### Crystals of space group Cmcm: maximum zone-centre phonon frequency without LO shift, lattice parameter a and formation energy

For 7 crystals of space group Cmcm, the maximum zone-centre phonon frequency without LO shift, lattice parameter a and formation energy were calculated with rVV10 using the unnamed plane-wave code, and the results are collected in the table below. The mean atomic mass is determined by the formula and does not depend on the calculations.

| crystal | max. phonon at Γ, no LO shift (cm⁻¹) | a (Å) | formation energy (eV/atom) | mean atomic mass (u) |
|---|---|---|---|---|
| AuC2N3 | 2348.8 | 3.426 | 0.34 | 44 |
| AgC2N3 | 2323.0 | 3.461 | 0.32 | 29 |
| CoPbH3 | 2396.8 | 3.300 | 0.24 | 54 |
| CuC2N3 | 2323.0 | 3.446 | 0.24 | 22 |
| LiC2N3 | 2281.2 | 3.446 | -0.19 | 12 |
| TaSe5 | 282.1 | 3.584 | -0.32 | 96 |
| TiS5 | 518.0 | 3.396 | -0.72 | 35 |

The maximum zone-centre phonon frequency without LO shift ranges from 282.1 cm⁻¹ for TaSe5 to 2396.8 cm⁻¹ for CoPbH3. If the crystals are compared in pairs, the one with the higher maximum zone-centre phonon frequency without LO shift usually also has the higher formation energy. CoPbH3 and AgC2N3 go against this tendency. The maximum zone-centre phonon frequency without LO shift is higher for CoPbH3 (2396.8 cm⁻¹) than for AgC2N3 (2323.0 cm⁻¹), whereas the formation energy of CoPbH3, 0.24 eV/atom, is lower than that of AgC2N3, 0.32 eV/atom. The maximum zone-centre phonon frequency without LO shift hardly distinguishes AgC2N3 from LiC2N3, with 2323.0 cm⁻¹ against 2281.2 cm⁻¹. The formation energy, by contrast, is 0.32 eV/atom for AgC2N3 and -0.19 eV/atom for LiC2N3.